Calculated volume per atom, density and density of states near the Fermi level for crystals of space group I4mm

Calculated values of volume per atom, density and density of states near the Fermi level are given for 18 crystals of space group I4mm. The calculations used PBEsol in VASP 6.6.1. Unlike the other columns, the mean atomic mass comes from the formula alone.

| crystal | volume per atom (Å³) | mean atomic mass (u) | density (g/cm³) | DOS within 0.2 eV of the Fermi level (states/eV per atom) |
|---|---|---|---|---|
| VMoSe5 | 34.87 | 77.39 | 3.685 | 0.7 |
| TaVSe5 | 36.20 | 89.54 | 4.107 | 0.7 |
| NbWO5 | 18.32 | 50.96 | 4.621 | 0.3 |
| LaMgTiO4 | 12.10 | 39.30 | 5.394 | 0.3 |
| GdAl3Cu | 18.02 | 60.35 | 5.562 | 0.3 |
| BaCuSnSe4 | 26.89 | 90.78 | 5.606 | 0.6 |
| Zn5TeSe2S2 | 19.53 | 67.66 | 5.753 | 0.1 |
| SrCrInO4 | 12.20 | 45.49 | 6.193 | 0.3 |
| IrWO5 | 17.08 | 65.15 | 6.334 | 0.6 |
| CeZnCuO4 | 11.89 | 47.58 | 6.642 | 0.2 |
| Al4CoNiAg2 | 13.64 | 55.16 | 6.717 | 0.3 |
| ZrTiMoN3 | 10.42 | 46.18 | 7.362 | 0.5 |
| SnPbTeO2 | 19.24 | 97.10 | 8.379 | 0.3 |
| ZrHfIn6 | 21.61 | 119.83 | 9.209 | 0.3 |
| HfTiCu2Ge2 | 14.95 | 83.12 | 9.232 | 0.3 |
| V3W2MoSi3 | 13.68 | 77.86 | 9.451 | 0.7 |
| InNiCu | 13.86 | 79.02 | 9.465 | 0.5 |
| Fe2NiRu2 | 11.92 | 74.50 | 10.377 | 1.3 |

TaVSe5 has the largest volume per atom (36.20 Å³), while ZrTiMoN3 has the smallest volume per atom (10.42 Å³). Where the volume per atom is larger, the mean atomic mass is mostly higher too. NbWO5 and V3W2MoSi3 run against this: NbWO5 has the larger volume per atom (18.32 Å³ against 13.68 Å³), yet its mean atomic mass is lower, 50.96 u against 77.86 u. Another exception is Zn5TeSe2S2. Although it has a larger volume per atom than HfTiCu2Ge2 (19.53 Å³ compared with 14.95 Å³), its mean atomic mass of 67.66 u is lower than the 83.12 u found for HfTiCu2Ge2.